The table below lists Poisson's ratio, transverse speed of sound and mean nearest-neighbour distance for 13 crystals of three elements, all calculated with SevenNet-0 in SevenNet.

| crystal | Poisson's ratio | transverse speed of sound (km/s) | mean nearest-neighbour distance (Å) |
|---|---|---|---|
| HfVO4 (Pc) | 0.3497 | 2.9 | 1.938 |
| AlInO3 (R3c) | 0.2840 | 3.7 | 1.948 |
| Mg5Sn2O7 (C2/m) | 0.2473 | 3.0 | 2.067 |
| MgGeN2 (R-3m) | 0.2846 | 4.2 | 2.111 |
| LiCo2Si (Heusler) | 0.3253 | 3.3 | 2.372 |
| LiAlSe2 (R3m) | 0.2926 | 2.1 | 2.375 |
| GaIn3As4 (Pmm2) | 0.3104 | 1.9 | 2.591 |
| NiRuSn8 (I-4c2) | 0.4086 | 1.3 | 2.749 |
| ScTlS2 (P6_3/mmc) | 0.3203 | 1.8 | 2.761 |
| YNbPt2 (Amm2) | 0.3932 | 1.6 | 2.766 |
| TiTaW2 (Heusler) | 0.4162 | 1.6 | 2.776 |
| PdPtTe2 (P-3m1) | 0.4603 | 0.9 | 2.813 |
| Pb4Te3Se (Pmmm) | 0.2729 | 1.6 | 3.207 |

The transverse speed of sound and the mean nearest-neighbour distance mostly move in opposite directions in this table. Compared with HfVO4, MgGeN2 has a higher transverse speed of sound, 4.2 km/s against 2.9 km/s. Even so, its mean nearest-neighbour distance of 2.111 Å is larger than that of HfVO4, 1.938 Å. The mean nearest-neighbour distance ranges from 1.938 Å for HfVO4 to 3.207 Å for Pb4Te3Se.